The table lists the band gaps of 18 crystals of space group R3, as calculated with LDA in SIESTA. Relaxation of the crystal structures was carried out earlier with PBE. Unlike the other columns, the mean atomic mass follows directly from the formula.

```
crystal,band gap (eV),mean atomic mass (u)
Al3InO6,3.406,29
TiIn3O6,0.000,49
Al2GaN3,3.307,28
Si3Ge3N8,2.879,30
Al2InN3,1.986,35
Li2TaOsO6,0.000,48
CaSc2SnO6,3.256,34
ScAlGa2O6,3.707,31
Si3Ge,0.370,39
Fe4Te7S,0.000,96
TiCo2SnO6,0.000,38
Ir4Si3Ge,0.000,116
Si3Sn,0.251,51
Al3GaO6,4.437,25
SrMnFeBiO6,0.000,50
Sc3GaO6,4.064,30
HfZn2GeO6,2.857,48
AlGa3O6,2.883,33
```

The 5 crystals that contain gallium have a mean band gap of 3.680 eV. For the others, the mean is 1.154 eV. Crystals with a higher mean atomic mass tend to have a smaller band gap. This tendency is not followed by Si3Sn and Li2TaOsO6. Although Si3Sn has the higher mean atomic mass (51 u, compared with 48 u for Li2TaOsO6), its band gap of 0.251 eV is larger than the 0.000 eV of Li2TaOsO6.

With LDA, band gaps are usually obtained that are smaller than the measured values.